# Computed values of change in volume per atom, density of states near the Fermi level and distance to the site's neighbours for point defects in crystals that contain nitrogen

The table lists the change in volume per atom, density of states near the Fermi level and distance to the site's neighbours of 7 point defects in crystals that contain nitrogen, calculated with PBEsol in VASP.

\begin{tabular}{lrrrrr}
\hline
crystal & crystal structure & defect & change in volume (\%) & DOS within 0.4 eV of the Fermi level (states/eV per atom) & mean distance to neighbours (Å) \\
\hline
WN & wurtzite & 5.56\% Ti & 0.21 & 0.66 & 2.0181 \\
RuWN & P4/nmm & 25\% C & 1.06 & 0.63 & 2.0834 \\
Ti2Mo2CN & I-4m2 & O-doped, cell of 30 atoms & -0.31 & 0.73 & 2.1112 \\
TiWN2 & P3m1 & 6.25\% O & 0.02 & 0.53 & 2.1257 \\
TiN & rock salt & 6.25\% Nb & 0.87 & 0.39 & 2.1502 \\
HfTi2N3 & I4/mmm & 25\% Zr & 4.22 & 0.37 & 2.2074 \\
Ti4Al2CN & P-3m1 & 25\% Ga & -0.48 & 0.42 & 2.8941 \\
\hline
\end{tabular}

On the whole, a larger distance to the site's neighbours goes with a lower density of states near the Fermi level. O-doped Ti2Mo2CN and WN with 5.56% Ti go against this tendency: O-doped Ti2Mo2CN has the larger distance to the site's neighbours of the two (2.1112 Å against 2.0181 Å), yet its density of states near the Fermi level, 0.73 states/eV per atom, is higher than that of WN with 5.56% Ti, 0.66 states/eV per atom. Although the distance to the site's neighbours of O-doped Ti2Mo2CN (2.1112 Å) is close to that of TiWN2 with 6.25% O (2.1257 Å), their densities of states near the Fermi level differ clearly, at 0.73 states/eV per atom and 0.53 states/eV per atom.